# Electron affinity, ionisation energy and minimum direct gap across films that contain cadmium

This data set contains 13 films that contain cadmium. For each, VASP with HSEsol provides the calculated electron affinity, ionisation energy and minimum direct gap. A prior relaxation with PBE provides the crystal structures for these calculations.

```
crystal,crystal structure,film,electron affinity (eV),ionisation energy (eV),minimum direct gap (eV)
Cd2HgTe2Se(100),I-4m2,9.2 Å,4.26,5.787,1.5
CdSe(110),zinc blende,8.8 Å,4.22,6.376,2.2
MgCdSn2O6(0001),–,"10 Å, Cd at the surface",3.33,6.892,3.6
CdPdO2(110),Pmna,5.3 Å,4.12,6.224,2.2
HgCdSe2(11-20),P3m1,8.8 Å,4.53,6.295,1.8
Cd2TeSe(11-20),P3m1,9.1 Å,3.99,6.186,2.2
MgCdSe2(11-20),P3m1,8.6 Å,3.85,6.751,2.9
Cd2SeS(11-20),P3m1,4.3 Å,3.56,6.699,3.1
CdHgSeS(11-20),P3m1,4.3 Å,3.78,6.439,2.7
CdS(110),zinc blende,8.3 Å,4.15,6.711,2.6
Cd2Si2BiAs3(11-20),–,"8 Å, Bi at the surface",4.13,4.813,0.9
ZnCdTe2(11-20),P3m1,6.8 Å,3.42,6.055,2.6
ZnCd2S3(100),I-4m2,8.1 Å,3.96,6.675,2.7
```

The electron affinity ranges from 3.33 eV for MgCdSn2O6(0001) to 4.53 eV for HgCdSe2(11-20). As a rule, though not without exceptions, the minimum direct gap is smaller where the electron affinity is larger. The tendency does not hold for MgCdSe2(11-20) and ZnCdTe2(11-20). Although MgCdSe2(11-20) has a larger electron affinity (3.85 eV, against 3.42 eV for ZnCdTe2(11-20)), its minimum direct gap of 2.9 eV is larger than the 2.6 eV of ZnCdTe2(11-20). With electron affinities of 4.15 eV and 4.13 eV, CdS(110) and Cd2Si2BiAs3(11-20) are almost alike in this respect. Their minimum direct gaps, 2.6 eV and 0.9 eV, are not.